Distance to the site's neighbours, change in volume per atom and density of states near the Fermi level of sodium-doped crystals

This section treats 9 sodium-doped crystals. The table gives their distance to the site's neighbours, change in volume per atom and density of states near the Fermi level, each computed with r2SCAN in the unnamed plane-wave code.

\begin{tabular}{lrrrrr}
\hline
crystal & crystal structure & defect & mean distance to neighbours (Å) & change in volume (\%) & DOS within 0.4 eV of the Fermi level (states/eV per atom) \\
\hline
ZrHfSn & P-62m & Na-doped, cell of 27 atoms & 2.82 & 0.258 & 0.617 \\
MoN & P6\_3mc & Na-doped, cell of 32 atoms & 2.23 & 0.409 & 0.392 \\
Ir & fcc & Na-doped, cell of 27 atoms & 2.73 & 0.262 & 0.914 \\
ZrHfC & Pmn2\_1 & Na-doped, cell of 24 atoms & 2.44 & 0.816 & 0.607 \\
HfTi4N5 & R-3m & Na-doped, cell of 40 atoms & 2.26 & -0.519 & 0.370 \\
AuSn & NiAs type & Na-doped, cell of 32 atoms & 2.98 & -0.308 & 0.326 \\
WSi2 & I4/mmm & Na-doped, cell of 48 atoms & 2.67 & 0.971 & 0.123 \\
Ag5Pb2O6 & P-31m & Na-doped, cell of 26 atoms & 2.27 & 0.434 & 0.098 \\
Hf2Ti5NbSi8 & Pmm2 & Na-doped, cell of 32 atoms & 2.96 & 0.637 & 0.529 \\
\hline
\end{tabular}

Na-doped WSi2 shows the largest change in volume per atom in the table (0.971 %), while Na-doped HfTi4N5 shows the smallest (−0.519 %). Across the table, the density of states near the Fermi level and the change in volume per atom vary without a recognizable pattern.